The table lists lattice parameter a and bulk modulus for 10 crystals with the rock-salt structure. All values were calculated with r2SCAN+rVV10 in the unnamed code.

| crystal | a (Å) | bulk modulus (GPa) |
|---|---|---|
| PbTe | 6.49 | 45 |
| SnTe | 6.33 | 46 |
| PbS | 5.94 | 61 |
| ZrC | 4.70 | 234 |
| HfN | 4.51 | 289 |
| ScN | 4.49 | 218 |
| TaC | 4.45 | 346 |
| TiN | 4.22 | 302 |
| NiO | 4.18 | 223 |
| BN | 3.49 | 400 |

Crystals with a higher bulk modulus mostly have a smaller lattice parameter a. ZrC and ScN go against this. The bulk modulus of ZrC is higher, 234 GPa against 218 GPa. Yet its lattice parameter a is larger, 4.70 Å against 4.49 Å. HfN and NiO break the tendency too. HfN has the higher bulk modulus, 289 GPa against 223 GPa. Yet its lattice parameter a is larger: 4.51 Å against 4.18 Å. The lattice parameter a ranges from 3.49 Å for BN to 6.49 Å for PbTe. The mean lattice parameter a is 4.18 Å for the 4 crystals that contain nitrogen and 5.35 Å for the rest.